Overview of minimum direct gap and mean nearest-neighbour distance in elemental crystals

The table below lists the minimum direct gap and mean nearest-neighbour distance of 8 elemental crystals, all calculated with LDA in SIESTA.

```
crystal,minimum direct gap (eV),mean nearest-neighbour distance (Å)
C (diamond),5.6,1.5354
Si (diamond),2.5,2.3462
Si (I-43m),1.3,2.3381
Ge (P4_2/mnm),0.9,2.4552
Si (Cmcm),0.5,2.3359
Ge (P4_32_12),0.4,2.4809
Se (P3_221),0.2,2.5085
Se (P3_121),0.2,2.5085
```

There is a general tendency here: where the mean nearest-neighbour distance is larger, the minimum direct gap is usually smaller. One exception is Si (diamond) against Si (Cmcm): Si (diamond) has the larger mean nearest-neighbour distance (2.3462 Å against 2.3359 Å), yet its minimum direct gap is larger, at 2.5 eV compared with 0.5 eV.